The table below lists the volume per atom, transverse speed of sound, longitudinal speed of sound and bulk modulus I have calculated so far for 17 crystals with the Heusler structure, using MACE-MPA-0 in MACE 0.3.16.

| crystal | volume per atom (Å³) | transverse speed of sound (km/s) | longitudinal speed of sound (km/s) | bulk modulus (GPa) |
|---|---|---|---|---|
| V2CrFe | 12.100 | 3.74 | 7.20 | 238.81 |
| Al2RhRu | 13.508 | 4.18 | 7.08 | 212.32 |
| TiAl2Ni | 13.770 | 3.48 | 6.86 | 149.73 |
| FeCo2Si | 11.066 | 3.31 | 6.74 | 232.76 |
| MnAlFe2 | 11.634 | 3.55 | 6.52 | 177.46 |
| AlRu2W | 14.238 | 2.65 | 5.85 | 300.13 |
| V2MnSi | 11.985 | 1.79 | 5.64 | 176.71 |
| TaNbMo2 | 16.924 | 2.57 | 5.64 | 262.74 |
| FeRu2Sn | 15.195 | 2.79 | 5.41 | 195.12 |
| InFeCo2 | 13.365 | 2.73 | 5.38 | 170.23 |
| HfRu2Sn | 16.438 | 2.91 | 5.37 | 221.22 |
| ZrNbMo2 | 17.897 | 1.69 | 5.24 | 205.93 |
| TiTaMo2 | 16.516 | 2.04 | 4.75 | 179.73 |
| LiMg2Hg | 19.446 | 1.84 | 3.42 | 39.28 |
| TmInAg2 | 20.969 | 1.67 | 3.39 | 76.81 |
| SrCaCd2 | 31.370 | 1.86 | 3.18 | 25.72 |
| LuMgHg2 | 22.337 | 1.50 | 2.86 | 58.02 |

I see a general tendency for a larger volume per atom to go with a lower longitudinal speed of sound. The trend fails for TiAl2Ni and V2MnSi. TiAl2Ni leads in volume per atom, 13.770 Å³ to 11.985 Å³, and yet its longitudinal speed of sound of 6.86 km/s is higher than the 5.64 km/s of V2MnSi. I also found V2CrFe and FeCo2Si to go against the trend. The volume per atom of V2CrFe is larger, at 12.100 Å³ compared with 11.066 Å³ for FeCo2Si, but its longitudinal speed of sound is higher, at 7.20 km/s against 6.74 km/s.